**Crystals of space group Cm that contain oxygen: effective electron mass and band gap**

We calculate the effective electron mass and band gap of 8 crystals of space group Cm that contain oxygen. We use mBJ and run the calculations in VASP. The table below shows the results. We take the structures as relaxed with PBE. Mean atomic mass is a property of the formula. It is not an output of the calculations.

| crystal | electron mass (mₑ) | mean atomic mass (u) | band gap (eV) |
|---|---|---|---|
| Mg2SiGeO6 | 0.470 | 25 | 4.939 |
| Zn2Al3GaO8 | 0.392 | 29 | 3.757 |
| ZrSiN2O | 1.868 | 33 | 3.828 |
| ScInO3 | 0.438 | 42 | 4.003 |
| LuGa3O6 | 0.417 | 48 | 4.491 |
| CaZnCd2O4 | 0.382 | 49 | 2.449 |
| ZnSn2PbO6 | 0.520 | 61 | 3.197 |
| Ti2SnPb3O9 | 1.228 | 65 | 2.918 |

At the top of the band gap scale stands Mg2SiGeO6, with 4.939 eV. At the bottom stands CaZnCd2O4, with 2.449 eV. As a rule, a higher mean atomic mass comes with a smaller band gap. The rule is a tendency, not a law. An exception is LuGa3O6 against Zn2Al3GaO8. Its mean atomic mass is higher (48 u against 29 u), yet its band gap is larger (4.491 eV against 3.757 eV). The mean band gap is 3.134 eV for the 3 crystals that contain zinc and 4.036 eV for all others.

We cannot tell from these calculations whether all the crystals can be made. Some of them are so far only on paper.